Point defects in crystals that contain cadmium compared by distance to the site's neighbours and change in volume per atom

The table lists the distance to the site's neighbours and change in volume per atom of 10 point defects in crystals that contain cadmium. All values were calculated with SevenNet-0 in SevenNet.

```
crystal      crystal structure                      defect  mean distance to neighbours (Å)  change in volume (%)
CdZnS2                    P3m1                     5.56% N                            2.114                -2.082
CdSiP2                   I-42d                      10% Zn                            2.440                -1.103
ZnCd4Se5                 I-4m2                       10% P                            2.513                -0.394
Zn3Cd3Se2S4               P3m1  Ag-doped, cell of 36 atoms                            2.592                 0.962
CdSbS2Br                  C2/m                    16.7% Se                            2.669                -0.356
ZnCd3Se2S2                P3m1  Bi-doped, cell of 32 atoms                            2.789                 1.812
CdPbTeS                    R3m                    14.3% As                            2.944                 0.653
CdSe                  wurtzite                     12.5% I                            2.993                 3.370
Mg4CdTe4Se                R-3m  Bi-doped, cell of 30 atoms                            3.041                 0.501
MgCdSn2Se4                Cmmm                    6.25% Cl                            3.098                 2.314
```

For distance to the site's neighbours, MgCdSn2Se4 with 6.25% Cl stands at the top with 3.098 Å. CdZnS2 with 5.56% N stands at the bottom with 2.114 Å. Crystals with a larger distance to the site's neighbours tend to have a larger change in volume per atom. Compare Bi-doped Mg4CdTe4Se with Bi-doped ZnCd3Se2S2. The distance to the site's neighbours of Bi-doped Mg4CdTe4Se is larger, at 3.041 Å against 2.789 Å. But its change in volume per atom is smaller, at 0.501 % against 1.812 %. For the 4 crystals that contain zinc, the distance to the site's neighbours averages 2.502 Å. The remaining crystals average 2.864 Å.